# Comparison of shear modulus, volume per atom and bulk modulus across crystals of space group Amm2

Calculations with MACE-MPA-0 in MACE gave the shear modulus, volume per atom and bulk modulus of the 8 crystals of space group Amm2 shown below.

| crystal | shear modulus (GPa) | volume per atom (Å³) | bulk modulus (GPa) |
|---|---|---|---|
| Cs2Y2Hg2Se5S | 14.33 | 32.3 | 23.9 |
| Ga2In2SbP3 | 27.71 | 25.8 | 62.1 |
| Ba3ZrNbSnO9 | 79.62 | 14.9 | 119.6 |
| ZrNbGe2O6 | 24.97 | 14.5 | 80.4 |
| Hf4ZnCdO10 | 49.01 | 14.3 | 134.6 |
| Al3NiCuRu3 | 95.49 | 13.1 | 180.5 |
| Fe2CoPd | 54.37 | 12.8 | 156.1 |
| SrCaRu2O6 | 67.12 | 12.1 | 150.7 |

The bulk modulus and the volume per atom broadly move in opposite directions across the table. An exception is Al3NiCuRu3. With a higher bulk modulus than SrCaRu2O6 (180.5 GPa and 150.7 GPa), it has the larger volume per atom (13.1 Å³ and 12.1 Å³). The 4 crystals that contain oxygen have a mean volume per atom of 13.9 Å³, against 21.0 Å³ for the others.